**The net spin moments per atom of crystals of space group P2_1**

VASP was used to compute the net spin moments per atom of 9 crystals of space group P2_1 with r2SCAN. The table collects the results. Before these calculations, the structures had been relaxed with PBE+U. The mean atomic mass is not a calculated result. It follows directly from each formula.

```
crystal    net moment per atom (μB)  mean atomic mass (u)
LiMnP2O7                      0.364                 21.44
MnAgP2O7                      0.364                 30.61
MgCr3NiO8                     0.308                 28.23
LiCrP2O7                      0.273                 21.17
YCrF7                         0.222                 30.43
Ba2V2MnO9                     0.214                 41.11
Ba2AlNiF9                     0.154                 40.87
Ba2VGa3O8                     0.143                 47.34
KMnGeO4                       0.000                 32.95
```

Split the table in two. The 3 crystals that contain phosphorus average 0.334 μB in net spin moment per atom, the rest 0.173 μB. In most cases, the crystal with the larger net spin moment per atom has the lower mean atomic mass. The tendency does not hold for MnAgP2O7 and LiCrP2O7. With 0.364 μB against 0.273 μB, MnAgP2O7 has the larger net spin moment per atom, but with 30.61 u against 21.17 u, its mean atomic mass is higher. Likewise, compare Ba2V2MnO9 with KMnGeO4. The net spin moment per atom is 0.214 μB for Ba2V2MnO9 and 0.000 μB for KMnGeO4. The mean atomic mass is 41.11 u for Ba2V2MnO9 and 32.95 u for KMnGeO4. Here the crystal with the larger net spin moment per atom has the mean atomic mass that is higher.